Films that contain zirconium: work function, surface energy and density of states near the Fermi level

The table below lists the work function, surface energy and density of states near the Fermi level of 21 films that contain zirconium, calculated with PBEsol in GPAW.

```
crystal	crystal structure	film	work function (eV)	surface energy (J/m²)	DOS within 0.2 eV of the Fermi level (states/eV per atom)
ZrPtGe2(010)	Pmn2_1	18.6 Å	3.80	1.330	0.436
LuZrHf2(11-20)	P-6m2	9.7 Å	3.14	1.732	1.101
ZrHfC2(110)	P4/mmm	9.3 Å	4.10	1.927	0.156
ZrWC(11-20)	P3m1	4.7 Å	3.40	2.852	0.619
ZrSi2(001)	Fddd	11.2 Å	3.43	1.873	0.465
ZrTi2N3(110)	I4/mmm	8.7 Å	2.52	1.478	0.496
ZrSi(100)	Pnma	3.5 Å	3.11	2.552	0.923
Zr2Si(100)	I4/mcm	9.8 Å	2.93	2.663	0.783
BaLu2Zr(11-20)	P-6m2	3.5 Å	2.65	0.994	1.978
Zr2SiGe(010)	Pmn2_1	21.0 Å	2.76	2.305	0.427
ZrTa2(100)	I4/mmm	8.4 Å	3.54	2.285	1.361
ZrHf2TiN4(010)	C2/m	6.3 Å	3.26	3.014	0.469
ZrHfAs4(100)	Pmn2_1	5.5 Å	4.60	1.464	0.438
ZrTi4N5(001)	Immm	22.7 Å	3.06	2.931	0.432
ZrTiC(11-20)	R3m	4.8 Å	3.21	2.772	1.088
Zr3MoC4(010)	C2/m	4.9 Å	3.60	3.247	0.438
ZrPtSi2(010)	Pmc2_1	6.9 Å	3.07	2.506	0.728
Zr4ZnPt(100)	C2/m	21.7 Å	4.13	2.215	1.042
ZrTiSi4(110)	F222	8.5 Å	4.04	2.260	0.611
ZrPt(001)	Cmcm	6.4 Å	4.06	2.144	0.914
ZrTiSi2(010)	Pmn2_1	6.7 Å	2.74	2.647	0.561
```

In this table, the work function and the density of states near the Fermi level showed no clear relation to each other. The highest density of states near the Fermi level in the table was found for BaLu2Zr(11-20), at 1.978 states/eV per atom. The lowest density of states near the Fermi level was that of ZrHfC2(110), at 0.156 states/eV per atom.